The following 11 crystals that contain hafnium were calculated with PBEsol in VASP. The table gives their formation energy, band gap and volume per atom.

```
crystal	formation energy (eV/atom)	band gap (eV)	volume per atom (Å³)
Sr2HfMoN4 (C2/m)	-1.1026	0.000	13.10
ZrHf6SnO16 (Amm2)	-3.3786	3.922	10.94
KLaHfSnO6 (P4mm)	-2.8302	2.928	13.48
Hf2SiN4 (Imma)	-1.3499	0.977	11.43
HfVF6 (Fm-3m)	-3.3231	1.502	16.34
Hf3Si3N8 (P31c)	-1.3227	2.294	13.26
Hf2CN (P-6m2)	-1.3760	0.000	11.81
HfSiO4 (P6_3mc)	-3.1183	4.923	22.96
Ca2ZrHfO6 (P4/mmm)	-3.2885	3.405	13.60
HfTiSn2O8 (P-1)	-2.5397	2.030	11.80
Hf2Ru2AsP (P-6)	-0.9772	0.000	15.23
```

The 5 crystals that contain oxygen have a mean band gap of 3.442 eV, against 0.795 eV for the others. Crystals with a larger band gap tend to have a lower formation energy, though not without exception. KLaHfSnO6 is an exception to this: its band gap is larger than that of HfVF6 (2.928 eV against 1.502 eV), yet its formation energy is higher (−2.8302 eV/atom against −3.3231 eV/atom).

With PBEsol, calculated band gaps usually fall below the measured ones.